Electron affinity, ionisation energy and band gap of films with (010) faces that contain oxygen

Given below are electron affinity, ionisation energy and band gap of 17 films with (010) faces that contain oxygen, as calculated with LDA using SIESTA 5.4.2. A separate PBEsol relaxation preceded these calculations.

\begin{tabular}{lrrrrr}
\hline
crystal & crystal structure & film & electron affinity (eV) & ionisation energy (eV) & band gap (eV) \\
\hline
SiGeO4(010) & Cmmm & 6.1 Å & 5.844 & 8.257 & 2.4 \\
TiGeO4(010) & Cmmm & 9.6 Å & 7.002 & 7.627 & 0.6 \\
HfTiO4(010) & Pc & 14.8 Å & 4.621 & 7.518 & 2.9 \\
NbVO5(010) & Cm & 7.4 Å & 5.358 & 7.200 & 1.8 \\
ZrO2(010) & Pca2\_1 & 15.2 Å & 3.869 & 7.169 & 3.3 \\
SiO2(010) & Cc & 13.1 Å & 5.323 & 6.786 & 1.5 \\
Ge2N2O(010) & Cmc2\_1 & 8.7 Å & 5.082 & 6.746 & 1.7 \\
SiGeN2O(010) & Cc & 5.6 Å & 4.492 & 6.554 & 2.1 \\
Na2SO4(010) & Fddd & 12.2 Å & 2.196 & 6.510 & 4.3 \\
HfZn2SnO6(010) & P2\_1/c & 10.7 Å & 4.570 & 6.369 & 1.8 \\
MgZn3O4(010) & Cm & 6.5 Å & 4.252 & 6.229 & 2.0 \\
ZrHfO4(010) & P2\_1/m & 7.1 Å & 2.630 & 6.040 & 3.4 \\
Y2Hf2O7(010) & C2/m & 9.4 Å & 2.258 & 5.840 & 3.6 \\
Li4TaAlO6(010) & Amm2 & 10.3 Å & 2.314 & 5.440 & 3.1 \\
Mg4ZnO5(010) & Immm & 6.3 Å & 2.164 & 5.110 & 2.9 \\
Mg5ZnO6(010) & Cmmm & 19.0 Å & 1.841 & 4.522 & 2.7 \\
HfO2(010) & P2\_1/c & 7.7 Å & 1.620 & 3.873 & 2.3 \\
\hline
\end{tabular}

A tendency is seen: as the ionisation energy rises, the electron affinity mostly rises with it. The trend is not followed by ZrO2(010) and HfZn2SnO6(010). The ionisation energy of ZrO2(010) is higher (7.169 eV, against 6.369 eV for HfZn2SnO6(010)), while the electron affinity of ZrO2(010), at 3.869 eV, is smaller than the 4.570 eV of HfZn2SnO6(010). Averaged over the 3 crystals that contain magnesium, the ionisation energy is 5.287 eV. Over the remaining crystals it is 6.566 eV. With almost equal ionisation energy, 7.627 eV for TiGeO4(010) and 7.518 eV for HfTiO4(010), the two still differ clearly in electron affinity (7.002 eV and 4.621 eV).